Below are the elastic constant C11, Young's modulus and lattice parameter a of 9 crystals with the rock-salt structure, obtained from WC calculations in SIESTA.

| crystal | C11 (GPa) | Young's modulus (GPa) | a (Å) |
|---|---|---|---|
| BN | 567 | 796.6 | 3.500 |
| AlN | 457 | 540.7 | 4.060 |
| TiN | 636 | 489.6 | 4.219 |
| ZnO | 233 | 164.4 | 4.246 |
| NbN | 685 | 348.8 | 4.399 |
| ScN | 429 | 398.1 | 4.475 |
| ScS | 279 | 155.8 | 5.152 |
| CdS | 166 | 100.7 | 5.396 |
| LaS | 224 | 114.9 | 5.835 |

Crystals with a larger lattice parameter a tend to have a lower Young's modulus. The trend does not hold for ScN relative to ZnO. The lattice parameter a is larger for ScN (4.475 Å) than for ZnO (4.246 Å), while the Young's modulus is higher for ScN (398.1 GPa) than for ZnO (164.4 GPa). The Young's modulus ranges from 100.7 GPa for CdS to 796.6 GPa for BN. Although the lattice parameter a is almost equal for the two crystals (4.219 Å for TiN, 4.246 Å for ZnO), they differ clearly in Young's modulus (489.6 GPa against 164.4 GPa).